Calculations with PBEsol in the unnamed plane-wave code supplied the elastic constant C33, Debye temperature and Poisson's ratio for the 10 crystals that contain lanthanum listed here.

| crystal | C33 (GPa) | elastic Debye temperature (K) | Poisson's ratio |
|---|---|---|---|
| Ca3La3Cd2 (R-3m) | 50.0 | 152.67 | 0.3438 |
| La5Pb3Br (P6_3/mcm) | 72.9 | 203.87 | 0.2603 |
| La2TeS2 (P-3m1) | 77.2 | 232.51 | 0.3157 |
| LaCd2Ge2 (P-3m1) | 94.6 | 204.41 | 0.3504 |
| La2O3 (P-4m2) | 161.9 | 324.22 | 0.3234 |
| LaCuAuGe2 (I-4m2) | 172.8 | 262.78 | 0.3253 |
| LaIrGe (I4_1md) | 198.2 | 179.74 | 0.4095 |
| LaScAlGaO6 (R3) | 276.9 | 592.11 | 0.2845 |
| LaScO3 (P-6m2) | 343.2 | 377.16 | 0.3559 |
| NaLaHf2O6 (P4/mmm) | 362.2 | 468.63 | 0.2904 |

Broadly speaking, Debye temperature and elastic constant C33 increase together in this table. The trend fails for La2TeS2 against LaIrGe: La2TeS2 leads in Debye temperature (232.51 K against 179.74 K), but its elastic constant C33 is lower (77.2 GPa against 198.2 GPa). Those 4 crystals that contain oxygen average 286.1 GPa in elastic constant C33, while the remaining ones average 111.0 GPa.